### Crystals of four elements: net spin moment per atom and band gap on the k-point mesh

Using VASP with r2SCAN, we computed the net spin moment per atom and band gap on the k-point mesh of 12 crystals of four elements. The table gives the values. We did not relax the structures again. They had been relaxed earlier with PBE+U. Zero stands for any gap under 0.1 eV.

| crystal | net moment per atom (μB) | gap on the k-point mesh (eV) |
|---|---|---|
| NiPb2AsO6 (I4/mmm) | 0.000 | 0.00 |
| CoAg2GeO4 (Pc) | 0.000 | 0.00 |
| TiFeRuO5 (P-1) | 0.329 | 0.00 |
| Sr5V2Cr3O14 (P1) | 0.083 | 0.00 |
| FeMoPb2O6 (C2/m) | 0.400 | 0.00 |
| Cr3NiAg4O8 (P2/m) | 0.625 | 0.00 |
| Rb4MgFe3F12 (C222) | 0.600 | 0.32 |
| RbCrSn3O8 (Cm) | 0.231 | 1.19 |
| CrAgMo2O8 (C2/c) | 0.000 | 1.39 |
| BaCrCoF7 (C2/c) | 0.000 | 1.56 |
| CsZrCoF7 (Cmcm) | 0.300 | 1.60 |
| LiCrGe3O8 (Pc) | 0.231 | 1.75 |

Averaged over the 3 crystals that contain iron, the net spin moment per atom was 0.443 μB. For the remaining crystals the mean was 0.163 μB. Across the table, the band gap on the k-point mesh gave no clear indication of the net spin moment per atom.